### On the formation energy, maximum zone-centre phonon frequency without LO shift and lattice parameter a of crystals of space group I4/mmm that contain antimony

The table that follows gives calculated values of formation energy, maximum zone-centre phonon frequency without LO shift and lattice parameter a for 6 crystals of space group I4/mmm that contain antimony. All calculations were run in UPET with PET-MAD-S 1.6.

| crystal | formation energy (eV/atom) | max. phonon at Γ, no LO shift (cm⁻¹) | a (Å) |
|---|---|---|---|
| Sb2TeS2 | −0.03 | 291.31 | 4.460 |
| BaRh2Sb2 | −0.78 | 214.47 | 4.316 |
| CuAu2Sb2 | 0.36 | 182.57 | 3.760 |
| AgAu2Sb2 | 0.24 | 159.10 | 3.851 |
| ZnAu2Sb2 | 0.24 | 156.90 | 3.862 |
| InAu3Sb2 | −0.04 | 144.77 | 4.011 |

- At the upper end of the lattice parameter a values stands Sb2TeS2 with 4.460 Å. The lower end is held by CuAu2Sb2, with 3.760 Å.
- A larger lattice parameter a generally goes along with a lower formation energy in this table.
- A comparison of Sb2TeS2 with BaRh2Sb2 runs the other way. With 4.460 Å against 4.316 Å, the lattice parameter a of Sb2TeS2 is larger, while its formation energy, −0.03 eV/atom against −0.78 eV/atom, is higher.